Each of the 11 crystals that contain titanium in the table has its density, volume per atom, shear modulus and maximum zone-centre phonon frequency without LO shift listed, as calculated with PET-OMAD-S in UPET.

| crystal | density (g/cm³) | volume per atom (Å³) | shear modulus (GPa) | max. phonon at Γ, no LO shift (cm⁻¹) |
|---|---|---|---|---|
| ZrTiSi2 (P2_1/m) | 5.074 | 16.0 | 93.09 | 421.29 |
| Ti2NbCN2 (Imm2) | 6.372 | 9.9 | 162.02 | 682.82 |
| Ti3WSi5Ge3 (P2) | 6.660 | 14.2 | 107.35 | 403.47 |
| Zr2Ti3N5 (C2/m) | 6.370 | 10.3 | 138.26 | 613.26 |
| TiGa2Ag (P4/mmm) | 7.873 | 15.6 | 42.28 | 242.11 |
| TiAl2Ru (F-43m) | 5.906 | 14.3 | 44.60 | 355.93 |
| Ti2WCN2 (P3m1) | 9.140 | 9.7 | 143.67 | 682.62 |
| TiNbMoSi6 (P2) | 5.424 | 13.8 | 118.72 | 397.30 |
| HfTiWSi6 (P2) | 7.498 | 14.2 | 114.29 | 396.64 |
| CsRbTiI3Br3 (C2) | 4.497 | 36.4 | 5.06 | 260.12 |
| TiTa2VSi4 (Pmm2) | 8.130 | 14.6 | 60.27 | 432.53 |

Ti2NbCN2 tops the table in shear modulus with 162.02 GPa, while CsRbTiI3Br3 comes last with 5.06 GPa. In most pairs, the crystal with the higher shear modulus has the smaller volume per atom. An exception appears with ZrTiSi2 (shear modulus 93.09 GPa, volume per atom 16.0 Å³) and TiAl2Ru (shear modulus 44.60 GPa, volume per atom 14.3 Å³): the crystal with the higher shear modulus, ZrTiSi2, has the larger volume per atom. Of the crystals in the table, 3 contain nitrogen. Their mean shear modulus is 147.98 GPa, and that of the others is 73.21 GPa.